Crystals of three elements and their density, formation energy and mean nearest-neighbour distance

This table contains 13 crystals of three elements. Their density, formation energy and mean nearest-neighbour distance were computed with MACE-MPA-0 in MACE 0.3.16. Unlike the other columns, the mean atomic mass is derived directly from the formula rather than calculated.

| crystal | structure | density (g/cm³) | formation energy (eV/atom) | mean atomic mass (u) | mean nearest-neighbour distance (Å) |
|---|---|---|---|---|---|
| Li2CO3 | P6_3/mcm | 2.4 | -1.993 | 12 | 1.591 |
| Mg3CdO4 | P-43m | 3.9 | -2.324 | 31 | 2.031 |
| TiZnO3 | R-3 | 5.0 | -2.535 | 32 | 1.916 |
| HfSi3O8 | Fmm2 | 2.6 | -3.066 | 33 | 1.649 |
| TiNbO4 | Imm2 | 3.0 | -2.860 | 34 | 1.917 |
| YScO3 | Pmm2 | 4.2 | -3.393 | 36 | 2.162 |
| MgZn2S3 | P-3m1 | 4.1 | -0.802 | 42 | 2.556 |
| LiCu7O4 | C2/m | 5.5 | -0.668 | 43 | 1.851 |
| ZnGeP2 | I-42d | 4.0 | -0.218 | 50 | 2.363 |
| TaCrC2 | P4/mmm | 10.7 | -0.245 | 64 | 2.154 |
| TaNbN2 | P321 | 11.0 | -1.003 | 75 | 2.069 |
| AlAuSe2 | I-42d | 6.4 | -0.481 | 95 | 2.486 |
| TaRu2Ge | P4/mmm | 12.7 | -0.343 | 114 | 2.667 |

The mean nearest-neighbour distance ranges from 1.591 Å for Li2CO3 to 2.667 Å for TaRu2Ge. A general tendency is observed for the mean nearest-neighbour distance and the mean atomic mass to rise together. One departure is seen for MgZn2S3, whose mean nearest-neighbour distance of 2.556 Å is larger than the 2.069 Å of TaNbN2, while its mean atomic mass of 42 u is lower than the 75 u of TaNbN2. Mg3CdO4 and TaNbN2 are nearly alike in mean nearest-neighbour distance (2.031 Å and 2.069 Å) yet differ clearly in mean atomic mass (31 u and 75 u).